**Results for point defects in crystals that contain aluminium: maximum shift of a host atom, defect formation energy and gap between filled and empty levels**

For each of 6 point defects in crystals that contain aluminium, the table gives the maximum shift of a host atom, defect formation energy and gap between filled and empty levels as calculated with PBEsol in Quantum ESPRESSO.

```
crystal    crystal structure                                                                         defect  max. shift of a host atom (Å)  defect formation energy (eV)  gap between filled and empty levels (eV)
GaAl3N4                P-43m                                                   Ga vacancy, cell of 31 atoms                           0.16                          7.65                                     0.597
LaAlO3                  R-3c                                                    O vacancy, cell of 39 atoms                           0.09                          6.32                                     1.463
AlGaO3                    Cm                            O vacancy (next to 1 Al and 3 Ga), cell of 29 atoms                           0.39                          4.97                                     2.756
AlGaIn2O6              P-6m2                                              Ga interstitial, cell of 31 atoms                           1.07                          4.58                                     0.000
Al2AsP                   R3m  Al-on-As antisite, +1.2% biaxial strain in the (0001) plane, cell of 28 atoms                           0.12                          3.94                                     0.000
AlIn3O6                   R3                                              Al interstitial, cell of 41 atoms                           1.80                          1.49                                     0.000
```

Where the defect formation energy is higher, the gap between filled and empty levels is mostly larger too. Against this trend, the Ga vacancy in GaAl3N4 has a gap between filled and empty levels of 0.597 eV, which is smaller than the 2.756 eV of the O vacancy in AlGaO3, although its defect formation energy of 7.65 eV is higher than the 4.97 eV of the O vacancy in AlGaO3.

Defect energies are for atoms exchanged with the pure elements, and the defects are neutral.